Below are calculated values of the maximum zone-centre phonon frequency without LO shift and Fermi velocity for 6 crystals that contain germanium, obtained with AM05 in SIESTA 5.4.2.

```
crystal    structure  max. phonon at Γ, no LO shift (cm⁻¹)  mean Fermi velocity (×10⁵ m/s)
GePb     zinc blende                                   180                           7.774
TaGe     zinc blende                                   241                           3.818
TaGe2Pb         Pmm2                                   261                           3.384
WGe          WC type                                   280                           4.759
Ni3Ge     Cu3Au type                                   302                           1.620
CdGeN2          R-3m                                   869                           2.637
```

The maximum zone-centre phonon frequency without LO shift tends to run against the Fermi velocity, being lower for most crystals whose Fermi velocity is higher. WGe and TaGe go against this tendency: with a Fermi velocity of 4.759 ×10⁵ m/s, WGe exceeds TaGe (3.818 ×10⁵ m/s) in this respect, yet its maximum zone-centre phonon frequency without LO shift, 280 cm⁻¹, is higher than that of TaGe, 241 cm⁻¹.